Here is what I got for 7 films that contain nitrogen. The table lists their electron affinity and minimum direct gap, all calculated with LAK in VASP. The crystal structures come from a prior PBEsol relaxation.

```json
[
  {"crystal": "B2PN(11-20)", "crystal structure": "R3m", "film": "8.7 Å", "electron affinity (eV)": 4.3, "minimum direct gap (eV)": 1.49},
  {"crystal": "AlB2N3(100)", "crystal structure": "I-4m2", "film": "8.1 Å", "electron affinity (eV)": 3.8, "minimum direct gap (eV)": 1.81},
  {"crystal": "Si3N4(0001)", "crystal structure": "P6_3/m", "film": "5.8 Å", "electron affinity (eV)": 3.5, "minimum direct gap (eV)": 2.92},
  {"crystal": "Al2PN(11-20)", "crystal structure": "P3m1", "film": "6.9 Å", "electron affinity (eV)": 3.4, "minimum direct gap (eV)": 2.19},
  {"crystal": "AlBN2(11-20)", "crystal structure": "P3m1", "film": "4.3 Å", "electron affinity (eV)": 2.8, "minimum direct gap (eV)": 2.40},
  {"crystal": "ScN(11-20)", "crystal structure": "P6_3/mmc", "film": "5.5 Å", "electron affinity (eV)": 2.2, "minimum direct gap (eV)": 1.18},
  {"crystal": "ScAlN2(001)", "crystal structure": "I4_1/amd", "film": "8.4 Å", "electron affinity (eV)": 2.0, "minimum direct gap (eV)": 2.03}
]
```

The electron affinity ranges from 2.0 eV for ScAlN2(001) up to 4.3 eV for B2PN(11-20). As far as I can tell, the minimum direct gap doesn't follow the electron affinity here, in either direction.